Results for crystals of space group Cm, band gap and effective hole mass

Below you'll find band gap and effective hole mass of 8 crystals of space group Cm, as calculated with PBEsol in GPAW 26.7.0.

\begin{tabular}{lrr}
\hline
crystal & band gap (eV) & hole mass (mₑ) \\
\hline
Ag2HgSiTe3S & 0.328 & 0.1 \\
Ti2SnPb3O9 & 2.218 & 0.6 \\
Zn3Al3SbAs2Se3 & 0.898 & 0.2 \\
YScC3N6 & 2.007 & 1.3 \\
In8SeS7 & 0.741 & 0.3 \\
Al3In2P4N & 0.618 & 0.4 \\
Cs3Bi7Se12 & 0.532 & 0.3 \\
TaInBiSbO8 & 2.082 & 2.4 \\
\hline
\end{tabular}

In general, a larger effective hole mass comes with a larger band gap in this table. Al3In2P4N goes against this: its effective hole mass is larger than that of Zn3Al3SbAs2Se3 (0.4 mₑ against 0.2 mₑ), yet its band gap is smaller, 0.618 eV against 0.898 eV. The 3 crystals that contain selenium have a mean band gap of 0.724 eV, the others one of 1.451 eV. Keep in mind that some of these crystals exist only on paper, and calculations of this kind cannot tell whether each one can be made.